None of the values below were measured. The ionisation energy and band gap of these 10 single layers were calculated with PBE in Quantum ESPRESSO 7.5. The structures themselves come from an earlier relaxation with LDA.

| crystal | ionisation energy (eV) | band gap (eV) |
|---|---|---|
| CrSBr | 5.59 | 0.54 |
| TiO2 | 8.32 | 2.89 |
| MnSnP2Se4S2 | 4.85 | 0.73 |
| GaSBr | 6.21 | 1.49 |
| MoS2 | 5.91 | 1.88 |
| TiPbBr6 | 6.55 | 1.48 |
| BiSbTe3 | 5.05 | 0.83 |
| NbReW2S8 | 5.80 | 1.78 |
| SnSe2 | 5.91 | 0.78 |
| MnSnP2S6 | 5.24 | 0.94 |

By and large, the larger the band gap, the higher the ionisation energy. The tendency has exceptions, among them MoS2 and TiPbBr6. Although the band gap of MoS2 is larger, at 1.88 eV against 1.48 eV, its ionisation energy is lower: 5.91 eV against 6.55 eV. The comparison of BiSbTe3 with CrSBr runs against the trend as well. Although BiSbTe3 has the larger band gap (0.83 eV versus 0.54 eV), the ionisation energy of BiSbTe3, at 5.05 eV, is lower than the 5.59 eV found for CrSBr.